# Calculated density of states near the Fermi level, Poisson's ratio, formation energy and transverse speed of sound for crystals that contain scandium

For 8 crystals that contain scandium, the density of states near the Fermi level, Poisson's ratio, formation energy and transverse speed of sound given here were computed at the PBEsol level using SIESTA.

\begin{tabular}{lrrrr}
\hline
crystal & DOS within 0.2 eV of the Fermi level (states/eV per atom) & Poisson's ratio & formation energy (eV/atom) & transverse speed of sound (km/s) \\
\hline
ScN (rock salt) & 0.03 & 0.1876 & -2.3502 & 6.220 \\
ScS (rock salt) & 0.50 & 0.2715 & -2.1296 & 4.010 \\
ScP (rock salt) & 0.13 & 0.2346 & -1.5855 & 4.379 \\
ScAs (rock salt) & 0.13 & 0.2407 & -1.4678 & 3.412 \\
ScPt3 (Cu3Au type) & 0.67 & 0.2993 & -1.0814 & 2.521 \\
ScSb (rock salt) & 0.18 & 0.2764 & -0.9981 & 2.598 \\
ScBi (rock salt) & 0.19 & 0.2797 & -0.7247 & 2.067 \\
ScIn3 (Cu3Au type) & 0.49 & 0.3145 & -0.3700 & 1.974 \\
\hline
\end{tabular}

Crystals with a higher formation energy tend to have a lower transverse speed of sound, although the trend is not without exceptions. The trend does not hold for ScP and ScS. Although the formation energy of ScP is higher (-1.5855 eV/atom compared with -2.1296 eV/atom), its transverse speed of sound of 4.379 km/s is higher than the 4.010 km/s of ScS.